Calculations with SevenNet-l3i5 in SevenNet 0.13.0 gave the formation energy, mean nearest-neighbour distance, minimum optical phonon frequency and maximum zone-centre phonon frequency without LO shift for 12 crystals of three elements, which are tabulated below.

```
crystal   structure  formation energy (eV/atom)  mean nearest-neighbour distance (Å)  min. optical phonon at Γ (cm⁻¹)  max. phonon at Γ, no LO shift (cm⁻¹)
LiNbO3         R-3c                      -2.448                                2.005                           -201.8                                   834
AlCuO2          R3m                      -1.625                                1.842                             97.0                                   719
Ta2Nb3N5      P-6m2                      -1.144                                2.240                             86.0                                   717
Ti4AlN5        R-3m                      -1.651                                2.095                            116.7                                   657
YScN2        P4/mmm                      -1.752                                2.365                            142.1                                   506
Si4Se7S          C2                      -0.463                                2.272                             40.1                                   462
In2AsP        P-4m2                      -0.238                                2.617                             61.9                                   310
MnRuGe     P6_3/mmc                      -0.177                                2.506                            -69.1                                   279
CoNiGe4        R-3m                      -0.203                                2.429                             50.6                                   237
Sc2CdTe4        I-4                      -0.834                                2.818                             39.0                                   231
Mg14SiPb       Amm2                       0.032                                3.090                             36.7                                   224
NiRuGe2      P4/mmm                      -0.151                                2.574                             93.3                                   198
```

- The highest maximum zone-centre phonon frequency without LO shift in the table was found for LiNbO3, at 834 cm⁻¹, and the lowest for NiRuGe2, at 198 cm⁻¹.
- A larger mean nearest-neighbour distance was, as a rule, accompanied by a lower maximum zone-centre phonon frequency without LO shift.
- Against this tendency, the mean nearest-neighbour distance of In2AsP (2.617 Å) exceeded that of CoNiGe4 (2.429 Å), while the maximum zone-centre phonon frequency without LO shift of In2AsP, at 310 cm⁻¹, was higher than that of CoNiGe4, at 237 cm⁻¹.
- A further exception was found for Sc2CdTe4 and NiRuGe2: Sc2CdTe4 had the larger mean nearest-neighbour distance (2.818 Å against 2.574 Å), yet its maximum zone-centre phonon frequency without LO shift of 231 cm⁻¹ was higher than the 198 cm⁻¹ of NiRuGe2.
- The mean maximum zone-centre phonon frequency without LO shift was 238 cm⁻¹ among the 3 crystals that contain germanium and 518 cm⁻¹ among the others.
- A close match in mean nearest-neighbour distance between Ta2Nb3N5 (2.240 Å) and Si4Se7S (2.272 Å) was not reflected in the maximum zone-centre phonon frequency without LO shift, which was 717 cm⁻¹ and 462 cm⁻¹, respectively.

In the phonon table, negative frequencies denoted imaginary modes, which indicated that the structure was not stable in this form.